**Crystals that contain yttrium: minimum optical phonon frequency and elastic constant C33**

The table lists the minimum optical phonon frequency and elastic constant C33 of 9 crystals that contain yttrium, all calculated with MACE-MPA-0 in MACE 0.3.16.

\begin{tabular}{lrr}
\hline
crystal & min. optical phonon at Γ (cm⁻¹) & C33 (GPa) \\
\hline
NaYBiI (P4/mmm) & 47.0 & 55 \\
Y2InSn5 (I4/mmm) & 28.2 & 74 \\
LaYCu2Te2O2 (P4mm) & 50.3 & 91 \\
Y2Ni3AsCl (R3m) & 59.1 & 99 \\
Y6AlGaN8 (P3m1) & 39.7 & 99 \\
YTlGe2N4 (I-4) & 77.0 & 121 \\
Y6MoO12 (R-3) & 98.1 & 244 \\
YFeBC (P4mm) & 45.7 & 245 \\
YAlIn2N4 (I4/mmm) & -340.5 & 331 \\
\hline
\end{tabular}

In this set, the minimum optical phonon frequency does not follow the elastic constant C33 in any recognizable way. At the top of the range in elastic constant C33 stands YAlIn2N4 with 331 GPa. At the bottom stands NaYBiI with 55 GPa.

A minus sign in the phonon frequencies of this table indicates an imaginary frequency, which means the structure is not stable in this form. Whether all of these crystals can be made is a question that calculations of this kind do not answer, and some of them exist only on paper.